For 10 crystals that contain germanium, the table shows the volume per atom and density. These were obtained from r2SCAN calculations in VASP 6.6.1. The mean atomic mass follows directly from the formula. No calculation is needed for it.

```
crystal     structure  mean atomic mass (u)  volume per atom (Å³)  density (g/cm³)
Ni2SiGe       Heusler                    55                11.803            7.671
Ti2Ag2SiGe     Pmn2_1                    69                16.216            7.035
Si6Ge5C          P31m                    45                18.960            3.968
Ge2TeS         P4/mmm                    76                23.395            5.411
GeSn3Se4         Imma                    93                27.474            5.626
GeSb2Te4         C2/m                   118                29.857            6.567
Zn2Ge2As3P         C2                    66                21.841            5.053
GeSn              R3m                    96                28.968            5.484
ZrGeN2         P4/mmm                    48                12.079            6.594
Ga4GeO8          C2/m                    37                10.933            5.602
```

Crystals with a larger volume per atom mostly have a higher mean atomic mass as well. There are exceptions. Si6Ge5C does not fit the pattern when set beside Ni2SiGe. Its volume per atom is larger (18.960 Å³ against 11.803 Å³). Its mean atomic mass is lower (45 u against 55 u). The volume per atom of GeSb2Te4 is 29.857 Å³, the largest in the table. The volume per atom of Ga4GeO8 is 10.933 Å³, the smallest. The 3 crystals that contain silicon have a mean volume per atom of 15.660 Å³. For the others, the mean is 22.078 Å³.